This memo covers 11 films with (100) faces. For each one the table gives the density of states near the Fermi level, net spin moment per atom and surface energy, calculated with PBE in VASP.

```
crystal        crystal structure    film  DOS within 0.2 eV of the Fermi level (states/eV per atom)  net moment per atom (μB)  surface energy (J/m²)
GaCoAgO3(100)             Pmn2_1   4.0 Å                                                        0.4                      0.52                    0.4
CaMn2Pb2(100)             I4/mmm   4.5 Å                                                        0.8                      1.58                    0.6
MnGaGe(100)               P4/nmm   7.9 Å                                                        0.5                      0.87                    1.1
MoO2(100)               P4_2/mnm  11.7 Å                                                        0.4                      0.65                    1.2
CaMnSi(100)               P4/nmm   5.9 Å                                                        0.7                      0.70                    1.2
FePd3(100)                  Pmmn   8.9 Å                                                        0.9                      1.03                    1.4
Ni5Ag2(100)                 C2/m   5.1 Å                                                        1.2                      0.44                    1.4
MnGaNi2(100)              I4/mmm   5.7 Å                                                        0.7                      1.09                    1.7
Ni3Pt(100)                  C2/m   4.2 Å                                                        1.9                      0.65                    1.8
Fe2CoNi(100)              I4/mmm   5.5 Å                                                        1.2                      2.02                    2.4
FeNi(100)                 P4/nmm   7.5 Å                                                        1.1                      1.67                    2.4
```

I split the table into the 5 crystals that contain nickel and the remainder. The mean surface energy is 1.9 J/m² in the first group and 1.0 J/m² in the second. I see a tendency for the surface energy to follow the density of states near the Fermi level: where the density of states near the Fermi level is higher, the surface energy is mostly higher too. An example against the trend: CaMn2Pb2(100) has a higher density of states near the Fermi level than MoO2(100), 0.8 states/eV per atom compared with 0.4 states/eV per atom, and still a lower surface energy, 0.6 J/m² compared with 1.2 J/m².